Crystals that contain antimony: density and mean nearest-neighbour distance

The table lists density and mean nearest-neighbour distance for 12 crystals that contain antimony, calculated with rSCAN in VASP 6.6.1. Unlike the other columns, the mean atomic mass comes from the formula and was not calculated.

| crystal | structure | mean atomic mass (u) | density (g/cm³) | mean nearest-neighbour distance (Å) |
|---|---|---|---|---|
| K3Sb | P6_3/mmc | 59.8 | 2.3 | 3.55 |
| TlSbTe2 | R-3m | 145.3 | 7.0 | 3.18 |
| Mg3Sb | Cu3Au type | 48.7 | 3.6 | 3.16 |
| Ca2Pb2BiSbS | I4mm | 122.5 | 6.3 | 2.86 |
| GeBiSbSe4 | I-4m2 | 102.8 | 6.4 | 2.84 |
| GaInSb2 | P-4m2 | 107.0 | 5.5 | 2.72 |
| Na3SbSe4 | I-43m | 63.3 | 4.0 | 2.71 |
| AlIn2Sb2As | I-4m2 | 95.8 | 5.1 | 2.68 |
| Nb6AlSb | Pm-3 | 88.3 | 8.1 | 2.66 |
| AlIn2Sb2P | I-4m2 | 88.5 | 4.9 | 2.64 |
| Al4Sb3As | P-43m | 68.5 | 4.1 | 2.57 |
| AlIn2Sb2N | I-4m2 | 85.7 | 5.5 | 2.47 |

The density and the mean atomic mass tend to rise together: a higher density usually comes with a higher mean atomic mass. Nb6AlSb and GaInSb2 go against this. The density is 8.1 g/cm³ for Nb6AlSb and 5.5 g/cm³ for GaInSb2, while the mean atomic mass is 88.3 u for Nb6AlSb and 107.0 u for GaInSb2, so Nb6AlSb has the lower mean atomic mass despite its higher density. GaInSb2 is less dense than Nb6AlSb even though its atoms are heavier. The reason is that they take up more room, 32.05 Å³ per atom against 18.13 Å³. Replacing one element by its heavier group neighbours, as in AlIn2Sb2N 5.5 g/cm³, AlIn2Sb2P 4.9 g/cm³, AlIn2Sb2As 5.1 g/cm³, moves the density in both directions. The highest density in the table belongs to Nb6AlSb, at 8.1 g/cm³. At the other end is K3Sb, with 2.3 g/cm³.